Calculations with SevenNet 0.13.0 at the SevenNet-l3i5 level have now been completed for 9 crystals that contain thallium, and the table gives their elastic constant C13, elastic constant C44 and mean nearest-neighbour distance. These calculations leave open whether all the crystals can be made, and some are known only on paper.

| crystal | structure | C13 (GPa) | C44 (GPa) | mean nearest-neighbour distance (Å) |
|---|---|---|---|---|
| GaTlCu2S4 | I-4 | 59 | 29 | 2.354 |
| KTlBr2 | P-3m1 | 12 | 8 | 3.379 |
| LiTlCo2 | P6_3/mmc | 92 | 14 | 2.538 |
| LiTlFe2 | P6_3/mmc | 69 | 14 | 2.551 |
| InTlSeS | R3m | 30 | 19 | 2.866 |
| TlCu3O2 | R-3m | 43 | 5 | 1.972 |
| InTlP2 | R3m | 20 | 26 | 2.589 |
| KTlCl2 | P-3m1 | 12 | 8 | 3.227 |
| TlBiSeO | P4/mmm | 40 | 13 | 2.781 |

At 3.379 Å, the mean nearest-neighbour distance of KTlBr2 is the largest in the set, while TlCu3O2 comes lowest with 1.972 Å. Where the elastic constant C13 is higher, the mean nearest-neighbour distance is usually smaller. The trend does not hold for LiTlCo2 and TlCu3O2. Although LiTlCo2 has the higher elastic constant C13 (92 GPa against 43 GPa), its mean nearest-neighbour distance is larger: 2.538 Å against 1.972 Å.